# Crystals that contain oxygen: density and mean nearest-neighbour distance

We calculate the density and mean nearest-neighbour distance of 14 crystals that contain oxygen. We use PBE+U and run the calculations in SIESTA. The table below shows the results. The column of mean atomic mass needs no calculation. The formula determines it.

```
crystal            structure  mean atomic mass (u)  density (g/cm³)  mean nearest-neighbour distance (Å)
Sr2TiPbO6               I4/m                 52.63            6.243                               2.1393
Cs2CaV4O12            P4/mmm                 36.93            3.345                               1.9081
TiRuO3                   R3c                 39.39            6.175                               1.9914
TiZnO3                   R3c                 32.25            5.021                               1.9354
BaTiO3      cubic perovskite                 46.64            5.852                               2.1899
HfTiSiSnO8             I-4m2                 41.76            5.858                               1.8511
Sr3Ti2SnO9            P4/mmm                 41.42            5.292                               2.1536
VPO5                    C2/m                 23.13            3.140                               1.5682
V4AgBiO12                P-1                 39.59            4.267                               1.8079
Sr2ZrTiO6             P4/mmm                 41.03            5.030                               2.1785
Ba2ZrTiO6             P4/mmm                 50.97            5.939                               2.2162
CaCoSi2O6               C2/c                 25.12            3.680                               1.7522
Ca2ZrTiO6               C2/m                 31.52            4.177                               2.0741
ZrHfO4                  Pmmn                 55.62            8.045                               2.0816
```

As a rule, a larger mean nearest-neighbour distance comes with a higher mean atomic mass. The rule is a tendency, not a law. HfTiSiSnO8 has a mean nearest-neighbour distance of 1.8511 Å and a mean atomic mass of 41.76 u. Ca2ZrTiO6 has a larger mean nearest-neighbour distance, 2.0741 Å. Its mean atomic mass, 31.52 u, is nonetheless lower. This pair goes against the trend. The mean nearest-neighbour distance of Ca2ZrTiO6 is 2.0741 Å. The mean nearest-neighbour distance of ZrHfO4 is 2.0816 Å, nearly the same. Yet the mean atomic mass is 31.52 u for Ca2ZrTiO6 and 55.62 u for ZrHfO4. Calculations like these leave open whether each crystal can actually be made. A few may exist only on paper.